Maximum shift of a host atom and outward shift of the neighbours for a set of point defects in crystals that contain bismuth

Values of maximum shift of a host atom and outward shift of the neighbours for 9 point defects in crystals that contain bismuth are given below. They were calculated with UPET at the PET-OMat-S level.

| crystal | crystal structure | defect | max. shift of a host atom (Å) | mean outward shift of neighbours (Å) |
|---|---|---|---|---|
| Ba2BiSb2 | Immm | Sb vacancy, cell of 24 atoms | 0.4 | -0.06 |
| AlFe2BiO6 | R3 | Bi vacancy, cell of 39 atoms | 0.3 | 0.02 |
| AlWBi | I4mm | W vacancy, cell of 26 atoms | 0.2 | 0.01 |
| BiSbTe3 | – | Te-on-Bi antisite, sheet, cell of 35 atoms | 0.1 | -0.09 |
| KBi2 | cubic Laves | K-on-Bi antisite, cell of 24 atoms | 0.1 | 0.08 |
| Mg2VBiO6 | Pnma | Bi-on-V antisite, cell of 40 atoms | 0.7 | 0.21 |
| Lu2AgIrBi2 | R3m | Ir vacancy, cell of 23 atoms | 0.2 | -0.04 |
| YNiBi | I-4m2 | Ni-on-Bi antisite, +2% biaxial strain in the (001) plane, cell of 24 atoms | 0.1 | 0.01 |
| Li2BiSbO6 | R3 | Li-on-Bi antisite, cell of 40 atoms | 0.7 | -0.08 |

For the Bi-on-V antisite in Mg2VBiO6 the outward shift of the neighbours is 0.21 Å, the largest value here. For the Te-on-Bi antisite in BiSbTe3 it is -0.09 Å, the smallest value. The outward shift of the neighbours does not follow the maximum shift of a host atom in any clear way in these data.